What follows is a table of lattice parameter a, elastic constant C12 and elastic constant C44 for 7 crystals with the Heusler structure, computed with PET-OMat-S in UPET.

```
crystal  a (Å)  C12 (GPa)  C44 (GPa)
Ac2ZnPb   8.12      31.45      17.06
Ac2ZnGe   7.79      32.50      23.96
Ac2ZnSn   8.03      35.03      22.78
Al2CoRu   5.87     123.13     118.98
CuAgPd2   6.24     129.72      67.01
AgAuPd2   6.43     131.02      79.80
V2WMo     6.15     169.21      35.13
```

The highest elastic constant C12 in the table belongs to V2WMo at 169.21 GPa, and the lowest to Ac2ZnPb at 31.45 GPa. Mostly, the crystals with a larger lattice parameter a show a lower elastic constant C12. Compare AgAuPd2 with Al2CoRu: AgAuPd2 has the larger lattice parameter a, 6.43 Å against 5.87 Å, while its elastic constant C12 of 131.02 GPa is higher than the 123.13 GPa of Al2CoRu. With only one element changing down its group, Ac2ZnGe 32.50 GPa, Ac2ZnSn 35.03 GPa, Ac2ZnPb 31.45 GPa, the elastic constant C12 shows no single direction.